# Calculated maximum zone-centre phonon frequency without LO shift and mean nearest-neighbour distance of crystals that contain antimony

The following table contains the calculated maximum zone-centre phonon frequency without LO shift and mean nearest-neighbour distance for 13 crystals that contain antimony. All values were obtained with PBEsol+D3(BJ) in SIESTA.

```
crystal     structure  max. phonon at Γ, no LO shift (cm⁻¹)  mean nearest-neighbour distance (Å)
AlGa2SbAs2      I-4m2                                 366.8                               2.4927
GaInSb2          P3m1                                 218.3                               2.6828
BiSbSe3           R3m                                 204.7                               2.8668
KMgSb          P4/nmm                                 287.1                               3.0943
Ga4SbAsP2         R3m                                 372.6                               2.3989
BiSbTe2Se         R3m                                 175.9                               3.0079
Mg3Sb2          P-3m1                                 260.0                               2.8521
GaBSbP            R3m                                 713.6                               2.1349
AlInSbP          Pmm2                                 394.9                               2.5050
Ga3Sb2As        I-4m2                                 251.0                               2.5546
Al3Sb2As        I-4m2                                 364.0                               2.5661
Li3SbO4         P-43m                                 728.6                               2.0194
In3Sb2As        I-4m2                                 206.6                               2.7275
```

The largest mean nearest-neighbour distance in the set belonged to KMgSb, at 3.0943 Å, while Li3SbO4 had the smallest mean nearest-neighbour distance, at 2.0194 Å. Crystals with a higher maximum zone-centre phonon frequency without LO shift generally had a smaller mean nearest-neighbour distance, although the trend was not strict. For KMgSb and In3Sb2As, the relation was reversed: KMgSb had the higher maximum zone-centre phonon frequency without LO shift (287.1 cm⁻¹, compared with 206.6 cm⁻¹), yet its mean nearest-neighbour distance (3.0943 Å) was larger than that of In3Sb2As (2.7275 Å).